## Table of net spin moment per atom and work function for films with (0001) faces

Table lists 6 films with (0001) faces with net spin moment per atom and work function, calculated with PBEsol in CP2K 2026.2.

| crystal | crystal structure | film | net moment per atom (μB) | work function (eV) |
|---|---|---|---|---|
| VSi2(0001) | – | 10 Å, V at the surface | 0.201 | 4.363 |
| HfTi6Al(0001) | – | 9 Å, Al at the surface | 0.209 | 4.230 |
| Co(0001) | hcp | 5.9 Å | 1.681 | 4.764 |
| HfTi6In(0001) | – | 9 Å, In at the surface | 0.198 | 4.371 |
| NbCrSi4(0001) | – | 9 Å, Cr at the surface | 0.452 | 4.542 |
| TaVGe4(0001) | – | 9 Å, V at the surface | 0.305 | 4.654 |

In most rows a larger work function goes with a larger net spin moment per atom. Exception: HfTi6In(0001) has the larger work function (4.371 eV vs 4.230 eV for HfTi6Al(0001)), but its net spin moment per atom is smaller (0.198 μB vs 0.209 μB). Of all entries, Co(0001) has the largest net spin moment per atom and HfTi6In(0001) the smallest (1.681 μB and 0.198 μB).